In this example, VASP and PBE+rVV10L were used to calculate the density, effective electron mass and volume per atom for 6 crystals of two elements, and the results are collected in the table below. The column with the mean atomic mass is worked out from the formula and is not an output of the calculations.

| crystal | density (g/cm³) | electron mass (mₑ) | volume per atom (Å³) | mean atomic mass (u) |
|---|---|---|---|---|
| InP (wurtzite) | 4.6 | 0.047 | 26.07 | 72.9 |
| CaSe (rock salt) | 3.8 | 0.386 | 26.02 | 59.5 |
| SnS2 (CdI2 type) | 4.3 | 0.428 | 23.64 | 60.9 |
| BP (wurtzite) | 3.0 | 0.346 | 11.69 | 20.9 |
| HfO2 (fluorite) | 10.8 | 0.833 | 10.80 | 70.2 |
| BN (P6_3/mmc) | 2.2 | 0.602 | 9.37 | 12.4 |

As a general pattern, the density tends to be higher where the mean atomic mass is higher. Some crystals may not follow it. Looking closely, InP and HfO2 do not fit the pattern. The mean atomic mass is 72.9 u for InP and 70.2 u for HfO2, while the density is 4.6 g/cm³ for InP and 10.8 g/cm³ for HfO2, so the density of InP is lower. Compare the volumes per atom: 26.07 Å³ for InP and 10.80 Å³ for HfO2. This explains why InP is the less dense crystal even though its atoms are heavier, because density is mean atomic mass divided by volume per atom. A quick scan shows that the density ranges from 2.2 g/cm³ for BN up to 10.8 g/cm³ for HfO2.